**A look at minimum direct gaps in crystals of space group Pnma**

Calculations with r2SCAN+rVV10, run in VASP, supplied the minimum direct gaps of the 7 crystals of space group Pnma collected in the table below. The structures themselves were not optimized in this step but had already been relaxed with HSE06+D3. The mean atomic mass does not come from the calculations at all but simply from the composition in the formula.

```
crystal,mean atomic mass (u),minimum direct gap (eV)
Te2C,89,1.38
Sb2S3,68,1.59
HgO,108,1.96
Se2C,57,2.80
CS2,25,3.60
H4CN2O,8,5.73
CO2,15,7.24
```

At one end of the range stands CO2, whose minimum direct gap of 7.24 eV is the largest here. At the other end is Te2C, with 1.38 eV. The mean atomic mass and the minimum direct gap tend to pull in opposite directions: where the mean atomic mass is higher, the minimum direct gap is usually smaller. Not every crystal follows suit. Although HgO exceeds Te2C in mean atomic mass, with 108 u against 89 u, its minimum direct gap of 1.96 eV is larger than that of Te2C, which is 1.38 eV. A mean minimum direct gap of 4.98 eV for the 3 crystals that contain oxygen stands against 2.34 eV for all the others.